We calculated the mean nearest-neighbour distance and surface energy of 15 films that contain potassium with SevenNet-l3i5 in SevenNet 0.13.0, and the table collects the results.

```
crystal            crystal structure    film  mean nearest-neighbour distance (Å)  surface energy (J/m²)
K2Ba3Sr3(11-20)                  R3m  10.6 Å                                4.070                   0.06
Cs3K2AgSb2(11-20)               R-3m   9.3 Å                                3.334                   0.12
K3BrCl2(001)                    Immm  20.7 Å                                3.180                   0.26
K2BiSbTe4(010)                  C2/m   6.7 Å                                3.161                   0.34
KNaLi2Te2(110)                  Pmma   7.0 Å                                2.911                   0.31
KAg2SbTe4(100)                 I-42m   7.3 Å                                2.837                   0.08
KZn2Ga2(100)                  P4/nmm   8.9 Å                                2.771                   0.35
KTiS2(11-20)                    R-3m   3.7 Å                                2.616                   0.16
KFe2As2(101)                  I4/mmm   7.2 Å                                2.526                   0.79
KYF4(11-20)                     R-3m   7.9 Å                                2.271                   0.38
KNaF2(11-20)                    R-3m   3.5 Å                                2.265                   0.36
KScO2(11-20)                    R-3m   9.6 Å                                2.196                   0.81
KLaHf2O6(100)                  I-42m   5.7 Å                                2.108                   0.86
KLaTi2O6(100)                  I-42m  11.1 Å                                2.003                   0.72
KCaCO3F(11-20)                 P-6m2  12.9 Å                                1.785                   0.43
```

The surface energy ranges from 0.06 J/m² for K2Ba3Sr3(11-20) to 0.86 J/m² for KLaHf2O6(100). Crystals with a higher surface energy mostly have a smaller mean nearest-neighbour distance. The tendency does not hold for K3BrCl2(001) and KAg2SbTe4(100). Although K3BrCl2(001) has the higher surface energy, 0.26 J/m² compared with 0.08 J/m², its mean nearest-neighbour distance of 3.180 Å is larger than the 2.837 Å of KAg2SbTe4(100).